### Elastic constant C12 and static permittivity calculated for crystals of four elements

For 10 crystals of four elements, the elastic constant C12 and static permittivity were calculated with PBEsol using VASP 6.6.1 and are given below.

```
crystal     structure  C12 (GPa)  static relative permittivity
NbAg3Te3Se        R3m       15.0                           8.1
Li5AgSO2       P4/mmm       12.4                           8.7
AlGaAg2S4         I-4       65.8                           9.1
NbCu3Te3Se        R3m       24.3                          10.3
Sc2Al3InN6       P31m      110.9                          10.8
ScInAg2O4       P-3m1       71.2                          11.3
ZnGa4CdO8       F-43m      152.4                          11.6
YGa2InN4        P-42m      125.9                          12.8
Hf2ZnCdO6          R3      164.9                          18.0
LuGaIn2O6       P-6m2      162.8                          28.6
```

In this set, NbAg3Te3Se has the lowest static permittivity, 8.1, and LuGaIn2O6 the highest, 28.6. Crystals with a higher elastic constant C12 mostly have a higher static permittivity as well. NbAg3Te3Se and Li5AgSO2 run against this tendency. The elastic constant C12 is 15.0 GPa for NbAg3Te3Se and 12.4 GPa for Li5AgSO2, but the static permittivity of NbAg3Te3Se, 8.1, is lower than that of Li5AgSO2, 8.7.